Crystals that contain arsenic, with calculated volumes per atom

For 10 crystals that contain arsenic we calculated the volumes per atom with PBE, using VASP, and collected the results in the table below. The mean atomic mass is included for reference. It follows from the formula and involves no calculation of the crystal.

```
crystal   structure  mean atomic mass (u)  volume per atom (Å³)
Al3BAs4       P-4m2                    49                 21.08
TaAs         P6/mmm                   128                 19.64
AlAs3    Cu3Au type                    63                 18.99
In3BAs4       I-42m                    82                 24.75
AgAs       P6_3/mmc                    91                 23.97
Si2As         F-43m                    44                 18.50
YCuAs        P4/nmm                    76                 21.00
Nd2WAs3      P6/mmm                   116                 24.16
B3As2        P6/mmm                    36                 16.91
Hf2As3        Pm-3m                   116                 25.50
```

Hf2As3 has the largest volume per atom in the table, at 25.50 Å³. The smallest volume per atom belongs to B3As2, at 16.91 Å³. As a rule, the volume per atom is larger where the mean atomic mass is higher. This is a tendency, not a strict law. TaAs and In3BAs4 are an example where the tendency fails: the mean atomic mass of TaAs is higher (128 u against 82 u), and still its volume per atom, 19.64 Å³, is smaller than the 24.75 Å³ found for In3BAs4. With PBE, the calculated volumes are usually slightly larger than measured values, and the densities correspondingly slightly too low.